## The formation energy and band gap of crystals that contain magnesium

We calculated the formation energy and band gap of 9 crystals that contain magnesium with PBEsol in VASP 6.6.1. The table reports the results.

\begin{tabular}{lrrr}
\hline
crystal & structure & formation energy (eV/atom) & band gap (eV) \\
\hline
Mg3CdF8 & P2/m & -3.183 & 4.65 \\
Mg2PN3 & Cmc2\_1 & -1.083 & 3.62 \\
Mg3ZnO4 & C2/c & -2.469 & 3.21 \\
Mg3SeS2 & Cm & -1.348 & 2.88 \\
MgCu2SiS4 & Pmn2\_1 & -0.748 & 1.76 \\
Mg2Zn2TeSe3 & Pm & -0.850 & 1.37 \\
Mg3Sb2 & Pn-3m & -0.241 & 0.39 \\
MgSc & R-3m & 0.025 & 0.00 \\
MgAg2 & cubic Laves & -0.101 & 0.00 \\
\hline
\end{tabular}

On the whole, the crystals with the larger band gap are those with the lower formation energy. The tendency does not hold for Mg2PN3 and Mg3ZnO4. Although the band gap is larger for Mg2PN3, at 3.62 eV compared with 3.21 eV, its formation energy of −1.083 eV/atom is higher than the −2.469 eV/atom of Mg3ZnO4. The formation energy is highest for MgSc (0.025 eV/atom). It is lowest for Mg3CdF8 (−3.183 eV/atom).

Measured band gaps are usually larger than those calculated with PBEsol.